Here, 8 films that contain phosphorus are listed with their surface energy and mean nearest-neighbour distance. Each value was computed with PET-OMat-S in UPET.

| crystal | crystal structure | film | surface energy (J/m²) | mean nearest-neighbour distance (Å) |
|---|---|---|---|---|
| Ta2AsP(100) | Imm2 | 8.4 Å | 2.32 | 2.504 |
| BP(11-20) | wurtzite | 4.8 Å | 1.70 | 1.900 |
| HfP(11-20) | P6_3/mmc | 5.4 Å | 1.68 | 2.506 |
| BaZn2P2(100) | I4/mmm | 5.9 Å | 0.75 | 2.566 |
| Na3P(10-10) | P6_3/mmc | 17.1 Å | 0.72 | 2.798 |
| ZnSnP2(110) | I-42d | 6.0 Å | 0.71 | 2.408 |
| VPO4(100) | I-4 | 10.5 Å | 0.62 | 1.607 |
| In4SbAsP2(010) | Cm | 10.7 Å | 0.42 | 2.618 |

I could not find a clear trend between the surface energy and the mean nearest-neighbour distance in this table.